UPET 0.3.1 was used with PET-MAD-S 1.6 to calculate outward shift of the neighbours and defect formation energy. The calculations cover 18 point defects in crystals that contain copper. The table below gives the results.

```
crystal     crystal structure                                                                                                defect  mean outward shift of neighbours (Å)  defect formation energy (eV)
Cu                        hcp                                  Cu vacancy, +2% biaxial strain in the (0001) plane, cell of 35 atoms                                -0.023                           1.2
TiCu                   P4/nmm                          Ti-on-Cu antisite, −1.5% biaxial strain in the (001) plane, cell of 32 atoms                                 0.022                           1.5
AlCuAg                   P3m1                                                                          Cu vacancy, cell of 26 atoms                                 0.008                           0.7
CuSe2                    Pa-3                                                                          Cu vacancy, cell of 23 atoms                                 0.055                           0.5
CuBiTeO                P4/nmm                                                                          Te vacancy, cell of 31 atoms                                -0.263                           2.6
Al4CuIr                  R-3m                                                                          Cu vacancy, cell of 23 atoms                                 0.055                           1.4
Al3CuPt                  P3m1                                           Cu-on-Al antisite (next to 3 Cu and 3 Pt), cell of 30 atoms                                 0.026                           0.8
CuS                  P6_3/mmc                                                      Cu-on-S antisite (5-fold site), cell of 36 atoms                                 0.093                           2.9
Al3Cu                    C2/m                                                                          Cu vacancy, cell of 47 atoms                                -0.007                           1.0
GaCu2BSe4                 I-4                                                                    Ga-on-B antisite, cell of 32 atoms                                 0.277                          -1.2
Al6Cu5Ir                 Pmmm                                                  Cu vacancy (next to 8 Al and 6 Cu), cell of 23 atoms                                -0.040                           0.2
YCu                 CsCl type                                                                           Y vacancy, cell of 31 atoms                                 0.200                           2.2
CuAuSn2                    R3                                                            Cu vacancy (site 2 of 3), cell of 23 atoms                                -0.012                           0.4
Cu8Sb3As                 P4mm                                                     As-on-Sb antisite (site 3 of 3), cell of 24 atoms                                -0.065                          -0.1
Sc4Al2CuIr               R-3m  Sc vacancy (next to 4 Al, 3 Cu and 1 Ir), +0.5% biaxial strain in the (0001) plane, cell of 31 atoms                                -0.588                           1.9
SrCu2Sb2               P4/nmm                                                     Cu-on-Sb antisite (5-fold site), cell of 30 atoms                                -0.233                           2.0
LiIn2CuTe4                I-4                            Li-on-Cu antisite, +2% biaxial strain in the (001) plane, cell of 32 atoms                                 0.112                          -1.7
CuTe2                    Pa-3                                                                          Te vacancy, cell of 23 atoms                                 0.138                           0.8
```

In this table, the defect formation energy and the outward shift of the neighbours show no clear relation. Averaged over the 3 crystals that contain iridium, the outward shift of the neighbours is -0.191 Å. Averaged over the others, it is 0.022 Å.

The defects are neutral. Their energies refer to atoms exchanged with the pure elements.